All values in the table were calculated with PBEsol using Quantum ESPRESSO. They cover the band gap, minimum optical phonon frequency and mean nearest-neighbour distance of 6 crystals of three elements.

```json
[
  {"crystal": "In2BP3", "structure": "Imm2", "band gap (eV)": 0.18, "min. optical phonon at Γ (cm⁻¹)": 59.7, "mean nearest-neighbour distance (Å)": 2.17},
  {"crystal": "TaNb2W5", "structure": "I4/mmm", "band gap (eV)": 0.00, "min. optical phonon at Γ (cm⁻¹)": 141.8, "mean nearest-neighbour distance (Å)": 2.77},
  {"crystal": "AlHO2", "structure": "Pnnm", "band gap (eV)": 6.05, "min. optical phonon at Γ (cm⁻¹)": -247.6, "mean nearest-neighbour distance (Å)": 1.39},
  {"crystal": "TiNbC2", "structure": "P-6m2", "band gap (eV)": 0.00, "min. optical phonon at Γ (cm⁻¹)": 285.3, "mean nearest-neighbour distance (Å)": 2.10},
  {"crystal": "In2TeSe", "structure": "P4/mmm", "band gap (eV)": 0.00, "min. optical phonon at Γ (cm⁻¹)": -31.6, "mean nearest-neighbour distance (Å)": 3.14},
  {"crystal": "TiSiO4", "structure": "Pmmm", "band gap (eV)": 1.25, "min. optical phonon at Γ (cm⁻¹)": -129.9, "mean nearest-neighbour distance (Å)": 1.84}
]
```

A larger mean nearest-neighbour distance mostly goes with a smaller band gap. The trend does not hold for In2BP3 compared with TiNbC2. With a mean nearest-neighbour distance of 2.17 Å against 2.10 Å, In2BP3 still has the larger band gap, 0.18 eV against 0.00 eV. A negative value in the phonon frequency column marks an imaginary mode, so the structure in question is not stable in this form.